Below are maximum lasting d-shell moment, quasiparticle mass enhancement and maximum instantaneous d-shell moment for 17 crystals that contain ruthenium. They come from calculations with PBEsol+DMFT, carried out in w2dynamics. These calculations start from structures relaxed earlier with r2SCAN. DMFT describes the paramagnet at 600 K. Unlike the other columns, the mean atomic mass is taken from the formula rather than calculated.

```
crystal           structure  max. lasting moment of a d shell (μB)  mass enhancement  max. instantaneous moment of a d shell (μB)  mean atomic mass (u)
SrRuO3               I4/mcm                                   1.20               2.6                                        1.845                 47.34
BaRuO3     cubic perovskite                                   1.09               2.3                                        1.795                 57.28
SrCaRu2O6            P4/mmm                                   1.05               2.3                                        1.777                 42.58
NbRuO4               Pmn2_1                                   0.35               1.5                                        1.384                 43.00
Ca2LiRuO6              I4/m                                   0.52               1.3                                        1.750                 28.42
PtRu              CsCl type                                   0.40               1.3                                        1.667                148.07
GaRu              CsCl type                                   0.16               1.2                                        1.468                 85.40
AlRu              CsCl type                                   0.13               1.2                                        1.409                 64.03
TiTaRu2             Heusler                                   0.11               1.1                                        1.569                107.74
Ru3W               P6_3/mmc                                   0.09               1.1                                        1.547                121.76
HfTlIrRu              F-43m                                   0.07               1.1                                        1.447                169.04
Al3PtRu2               Cmmm                                   0.04               1.1                                        1.355                 79.69
Al3CuRu2             P4/mmm                                   0.04               1.1                                        1.355                 57.77
RuS2                 rutile                                   0.06               1.1                                        1.472                 55.06
ZrRu2Si2             I4/mmm                                   0.02               1.1                                        1.417                 69.91
Al4RuOs              Pmc2_1                                   0.10               1.1                                        1.391                 66.54
Ta3Ru                  Cmcm                                   0.05               1.0                                        1.519                160.98
```

The mean maximum instantaneous d-shell moment is 1.710 μB for the 5 crystals that contain oxygen and 1.468 μB for the rest. Broadly, a larger maximum instantaneous d-shell moment comes with a larger maximum lasting d-shell moment in this table, although the pattern is not strict. The tendency does not hold for Ta3Ru and NbRuO4. Although Ta3Ru has the larger maximum instantaneous d-shell moment, 1.519 μB compared with 1.384 μB, its maximum lasting d-shell moment of 0.05 μB is smaller than the 0.35 μB of NbRuO4.